Calculated minimum optical phonon frequency, bulk modulus, Poisson's ratio and elastic constant C44 for crystals of space group P-3m1

This table gives calculated values of the minimum optical phonon frequency, bulk modulus, Poisson's ratio and elastic constant C44 for 9 crystals of space group P-3m1, obtained with PET-OMAD-S in UPET 0.3.1.

```
crystal	min. optical phonon at Γ (cm⁻¹)	bulk modulus (GPa)	Poisson's ratio	C44 (GPa)
Mg3Bi2	54.9	38.77	0.316	15.45
ZnAl2Pt	97.5	75.42	0.393	31.16
Ga2PdSi2	75.2	76.84	0.345	31.68
CuPtSb2	72.0	99.58	0.348	32.55
MgHg2N2	55.7	112.18	0.333	53.34
Si3C	94.4	114.65	0.306	63.72
Al3Pt2	111.5	151.55	0.283	78.49
HfMo2N3	119.2	318.46	0.339	162.72
Zr2NbC2N	144.3	241.52	0.238	182.95
```

The bulk modulus is highest for HfMo2N3 (318.46 GPa) and lowest for Mg3Bi2 (38.77 GPa). Sorted by elastic constant C44, the crystals fall roughly into the same order by bulk modulus. A higher elastic constant C44 usually comes with a higher bulk modulus. The tendency does not hold for Zr2NbC2N and HfMo2N3. The elastic constant C44 of Zr2NbC2N, 182.95 GPa, is higher than that of HfMo2N3, 162.72 GPa, but its bulk modulus, 241.52 GPa, is lower than the 318.46 GPa of HfMo2N3.